## Crystals that contain fluorine: bulk modulus and shear modulus

For 15 crystals that contain fluorine, bulk modulus and shear modulus were calculated with PET-MAD-S 1.6, using UPET. The table gives the results. The mean atomic mass is not a calculated result. It follows from the formula.

```
crystal             structure  mean atomic mass (u)  bulk modulus (GPa)  shear modulus (GPa)
Na2HF                  P4/mmm                  16.5               34.31                   28
Na3ClF2                  C2/m                  23.7               37.39                   17
Ca2Cl3F                Pmn2_1                  34.3               30.42                   19
Co2NF                   P-4m2                  37.7              149.05                   54
Cs3BiAs2F18               P-3                  45.8               15.58                    8
BaGaAgF6                 P312                  47.7               54.83                   10
BaSrF4                 Pmn2_1                  50.2               59.79                   23
CsSrF3       cubic perovskite                  55.5               43.81                   22
Ba2Zr2N3F3               P4mm                  55.6               86.31                   48
TaSF2                  P4/mmm                  62.8              111.38                   43
Cs3RbF4                  Cmmm                  70.0               25.32                   13
Cd3Br4F2               I4/mmm                  77.2               30.69                    8
La2SeNF                  C2/m                  78.0               62.15                   29
LaTeF                  P6_3mc                  95.2               50.91                   20
Cs2IF                  P4/mbm                 102.9               12.20                    6
```

Mostly, the bulk modulus is higher in crystals whose shear modulus is higher. The tendency does not always hold. For Na2HF, the shear modulus is higher than for BaGaAgF6 (28 GPa against 10 GPa), and still its bulk modulus is lower (34.31 GPa against 54.83 GPa).